Crystals of space group Pmmm: degree of spin polarisation near the Fermi level and maximum atomic spin moment

LDA calculations in CP2K 2026.2 gave the degree of spin polarisation near the Fermi level and maximum atomic spin moment listed here for 6 crystals of space group Pmmm. The structures were relaxed beforehand with PBEsol, a different method.

```
crystal  degree of spin polarisation (%)  max. spin moment of an atom (μB)
Co3Ag                               71.8                               1.7
MnFeNi2                             33.7                               2.5
ScCrH2                              12.3                               2.5
FeCo3                               66.3                               2.6
Fe7Ni                               26.9                               2.7
MnCoNi2                              4.3                               2.8
```

Degree of spin polarisation near the Fermi level and maximum atomic spin moment mostly run opposite: a higher degree of spin polarisation near the Fermi level usually comes with a smaller maximum atomic spin moment. One exception is FeCo3 compared with ScCrH2: a higher degree of spin polarisation near the Fermi level (66.3 % against 12.3 %), but a larger maximum atomic spin moment (2.6 μB against 2.5 μB). At 71.8 %, the degree of spin polarisation near the Fermi level of Co3Ag is the highest in the table. At 4.3 %, that of MnCoNi2 is the lowest.